Below are 6 single layers with their electron affinity, ionisation energy and band gap. I computed every value in VASP at the r2SCAN level. I took the crystal structures as relaxed with PBE and did not relax them again.

```
crystal   electron affinity (eV)  ionisation energy (eV)  band gap (eV)
MgSbS3                       4.8                   6.626          1.778
Bi2Te2S                      4.5                   5.718          1.201
Hg2WO4                       3.7                   6.584          2.925
GaTe                         3.8                   5.536          1.709
CaZnH4O4                     1.1                   4.649          3.548
MoSe2                        4.0                   5.541          1.550
```

On the whole, a larger band gap goes with a smaller electron affinity in this table. MgSbS3 has a larger band gap than MoSe2 (1.778 eV against 1.550 eV), yet its electron affinity is larger (4.8 eV against 4.0 eV). In this table CaZnH4O4 reaches the largest band gap, 3.548 eV, while Bi2Te2S has the smallest band gap, 1.201 eV.